## Point defects in crystals that contain scandium, outward shift of the neighbours, maximum shift of a host atom and maximum gap near the Fermi level

Below are the outward shift of the neighbours, maximum shift of a host atom and maximum gap near the Fermi level of 6 point defects in crystals that contain scandium. All values were calculated with r2SCAN, using VASP.

<table>
<tr><th>crystal</th><th>crystal structure</th><th>defect</th><th>mean outward shift of neighbours (Å)</th><th>max. shift of a host atom (Å)</th><th>max. gap near the Fermi level (eV)</th></tr>
<tr><td>ScZnInO4</td><td>R3m</td><td>In vacancy, cell of 27 atoms</td><td>0.28</td><td>0.379</td><td>2.06</td></tr>
<tr><td>Y3Sc2AlN6</td><td>P3m1</td><td>N vacancy (site 1 of 6), cell of 35 atoms</td><td>0.14</td><td>0.210</td><td>0.81</td></tr>
<tr><td>Sc3AlN4</td><td>C2/m</td><td>Sc vacancy (site 1 of 2), cell of 31 atoms</td><td>0.14</td><td>0.199</td><td>1.22</td></tr>
<tr><td>YSc4GaN6</td><td>P2/m</td><td>N vacancy (site 1 of 4), cell of 23 atoms</td><td>0.07</td><td>0.177</td><td>0.38</td></tr>
<tr><td>YSc5N6</td><td>P2/m</td><td>N vacancy (site 4 of 4), cell of 23 atoms</td><td>0.07</td><td>0.082</td><td>0.36</td></tr>
<tr><td>ScInN2</td><td>R-3m</td><td>N vacancy (next to 6 In), cell of 31 atoms</td><td>0.01</td><td>0.017</td><td>0.42</td></tr>
</table>

The outward shift of the neighbours ranges from 0.01 Å for the N vacancy in ScInN2 to 0.28 Å for the In vacancy in ScZnInO4. In most cases, a crystal whose outward shift of the neighbours is larger also has a larger maximum shift of a host atom.